Table of band gaps for crystals that contain sodium

We calculate the band gaps of 13 crystals that contain sodium. We use r2SCAN and run the calculations in VASP. The table below shows the results. The geometries are those relaxed with LDA, not with the method used for the values. The column of mean atomic mass needs no calculation. The formula determines it.

```
crystal            structure  mean atomic mass (u)  band gap (eV)
Na2H2SO                   Pm                  16.0            3.8
Na2SiO3               Cmc2_1                  20.3            4.8
Na4SiGeO6                 Cm                  24.1            4.2
Na2S            antifluorite                  26.0            3.3
NaNbO3                Pna2_1                  32.8            3.1
NaTiS2                  R-3m                  33.7            0.0
NaLaTi2O6               Pmm2                  35.4            2.5
Na3TaSb2O9             P-3m1                  42.5            2.7
NaTiSeS                 Pmm2                  45.5            0.0
Na2MgCd             P6_3/mmc                  45.7            0.0
NaTaO3      cubic perovskite                  50.4            2.8
NaTaSO2               P4/mmm                  53.6            1.8
Na3InSe2                Pmmm                  57.0            0.0
```

As a rule, a higher mean atomic mass comes with a smaller band gap. The rule is a tendency, not a law. An exception is NaTaO3 against NaTiS2: NaTaO3 has the higher mean atomic mass of the two (50.4 u against 33.7 u), yet its band gap of 2.8 eV is larger than that of NaTiS2 (0.0 eV). The mean band gap is 3.2 eV for the 8 crystals that contain oxygen and 0.7 eV for all others.